This table gives calculated volume per atom and net spin moment per atom outside the frozen 4f shells for 13 crystals that contain iron. The method is PBE, and the program is VASP. The column of mean atomic masses is derived from the formulas rather than computed.

```
crystal,volume per atom (Å³),mean atomic mass (u),"net moment per atom, without frozen 4f (μB)"
Dy11In5Tl4Fe4 (Cmmm),24.2,142,0.20
NdFeSn4 (I4/mcm),24.9,112,0.00
La2Sm3Ga2Fe3 (I2_13),22.0,104,0.00
PrDy2GaFe3 (Cmcm),20.0,100,0.00
Nd3CrFeSe7 (P6_3),24.8,91,0.00
Nd2AlFe2 (Cmce),20.8,85,0.00
CaTbFe (Pnma),27.2,85,0.00
PrFe2Co2Ge2 (Pnnm),15.3,74,0.99
Tb2Cr6Fe6Ni5 (R-3m),13.2,66,0.58
HoTiFe8Co3 (Imm2),12.8,64,1.50
Tb6Mg15Fe8Ge (Fm-3m),20.5,61,0.60
TmFe12B6 (R-3m),10.2,48,0.99
TbFe4B4 (P4_2/n),10.2,47,0.08
```

Among the 3 crystals that contain neodymium, the mean volume per atom is 23.5 Å³. The other crystals give a mean of 17.6 Å³. There is a tendency for the mean atomic mass to be higher in crystals whose volume per atom is larger. Compare CaTbFe with La2Sm3Ga2Fe3: a larger volume per atom for CaTbFe (27.2 Å³ against 22.0 Å³) comes with a lower mean atomic mass (85 u against 104 u).

PBE usually gives volumes slightly larger than measured, and so densities slightly too low.